Calculated defect formation energy, maximum shift of a host atom and density of states near the Fermi level for point defects in crystals that contain scandium

The following table collects the defect formation energy, maximum shift of a host atom and density of states near the Fermi level for 9 point defects in crystals that contain scandium. Every entry comes from a calculation with PBE in the unnamed plane-wave code.

```
crystal,crystal structure,defect,defect formation energy (eV),max. shift of a host atom (Å),DOS within 0.4 eV of the Fermi level (states/eV per atom)
Sc3Al2InSb6,P4mm,"Al-on-In antisite, cell of 48 atoms",-0.2,0.167,0.43
GdScSi2,Amm2,"Si vacancy (site 2 of 2), cell of 27 atoms",2.3,0.235,0.73
ScNbB2,Pmn2_1,"B vacancy (site 2 of 2), cell of 31 atoms",2.8,0.230,0.59
ScTaFe3Pt3,P-4m2,"Fe vacancy (next to 4 Fe, 4 Pt and 4 Ta), −1% biaxial strain in the (001) plane, cell of 31 atoms",1.6,0.031,0.67
ScTaCo2,P4/mmm,"H interstitial, cell of 33 atoms",-0.5,0.077,0.83
Y3ScCu4,Im-3m,"Sc vacancy, cell of 31 atoms",1.8,0.269,0.77
ScZnSi,P-6m2,"H interstitial, cell of 37 atoms",0.0,0.402,0.42
Sc5Ta5Ge6,Pm,"Sc vacancy (site 4 of 4), cell of 31 atoms",2.6,0.255,0.61
ScBAs2,Cm,"Sc vacancy (12-fold site), cell of 35 atoms",3.4,0.157,0.33
```

Comparing maximum shift of a host atom with defect formation energy, we find no clear relation between the two in this table. The defect energies are for neutral defects, with atoms exchanged with the pure elements.